Table of transverse speed of sound and formation energy, crystals that contain indium

For 21 crystals that contain indium, the transverse speed of sound and formation energy were calculated with PET-MAD-S 1.6 using UPET. The results are collected in the following table.

| crystal | structure | transverse speed of sound (km/s) | formation energy (eV/atom) |
|---|---|---|---|
| Y2ScInN4 | I-4m2 | 4.3 | -1.509 |
| Zn2InCd3Pt2 | I4mm | 1.4 | -0.201 |
| In4Au3P7 | R3m | 1.7 | -0.046 |
| AlIn3Sb2P2 | Amm2 | 2.3 | -0.280 |
| AlIn2Sb2As | I-4m2 | 2.1 | -0.277 |
| Al5In2SbAsP5 | Cm | 3.2 | -0.526 |
| InP | zinc blende | 2.5 | -0.374 |
| In4SbAs3 | P-43m | 2.0 | -0.324 |
| Sc2InF9 | Cmmm | 3.6 | -3.791 |
| InCu2Au | P4/mmm | 1.6 | -0.044 |
| Ga2InN3 | P-3m1 | 3.9 | -0.059 |
| In6SbAs3N2 | P3m1 | 2.0 | -0.023 |
| AlGaInBSb4 | Cm | 2.4 | 0.055 |
| AlGa2In3Sb4P2 | C2 | 2.3 | -0.267 |
| Sc5InN6 | Cm | 4.0 | -1.755 |
| AgInTe2 | R-3m | 1.8 | -0.276 |
| InAlN2 | P4/mmm | 4.7 | -0.435 |
| In2BN3 | Cmc2_1 | 3.8 | -0.296 |
| Al2GaIn4As7 | C2 | 2.5 | -0.444 |
| InAuSb2 | R3m | 1.0 | 0.025 |
| ScInN2 | Pmmn | 4.2 | -1.071 |

Crystals with a higher formation energy tend to have a lower transverse speed of sound. Ga2InN3 and In4SbAs3 run against this tendency. Ga2InN3 has the higher formation energy of the two (-0.059 eV/atom against -0.324 eV/atom), yet its transverse speed of sound is higher (3.9 km/s against 2.0 km/s). Of the crystals in the table, InAlN2 has the highest transverse speed of sound (4.7 km/s) and InAuSb2 the lowest (1.0 km/s). Taking the 7 crystals that contain nitrogen as a group gives a mean transverse speed of sound of 3.8 km/s, compared with 2.2 km/s for the rest of the table.